This table summarises the density of states near the Fermi level and change in volume per atom of 11 point defects in crystals that contain carbon. Each value comes from a PBEsol calculation run in VASP 6.6.1.

```
crystal      crystal structure                                              defect  DOS within 0.4 eV of the Fermi level (states/eV per atom)  change in volume (%)
Ti2CN                     R-3m                           V-doped, cell of 28 atoms                                                      0.333                  -0.8
Hf2CO                     R-3m                          Ta-doped, cell of 28 atoms                                                      0.281                  -0.6
Nb3Al2Mo3C4              P-3m1                                            11.1% Ti                                                      0.416                  -0.4
Hf2CN                     R-3m  6.25% Zr, −0.5% biaxial strain in the (0001) plane                                                      0.235                   0.2
Hf2Ti3CN4                 R-3m                                            16.7% Zr                                                      0.362                   0.3
Zr3CN2                   P-3m1                          Sn-doped, cell of 24 atoms                                                      0.312                   0.7
Si8GeC3                   P3m1                           B-doped, cell of 36 atoms                                                      0.178                   0.9
Ti4WC5                    R-3m                                            8.33% Ag                                                      0.336                   1.3
NbC                  rock salt                           F-doped, cell of 32 atoms                                                      0.336                   1.4
TiC                  rock salt                           P-doped, cell of 32 atoms                                                      0.188                   3.1
HfTa2C3                   P2/m                                            16.7% Si                                                      0.303                   8.7
```

The largest change in volume per atom in the table belongs to HfTa2C3 with 16.7% Si, at 8.7 %, and the smallest to V-doped Ti2CN, at -0.8 %. Sorting by change in volume per atom does not bring the density of states near the Fermi level into any recognisable order.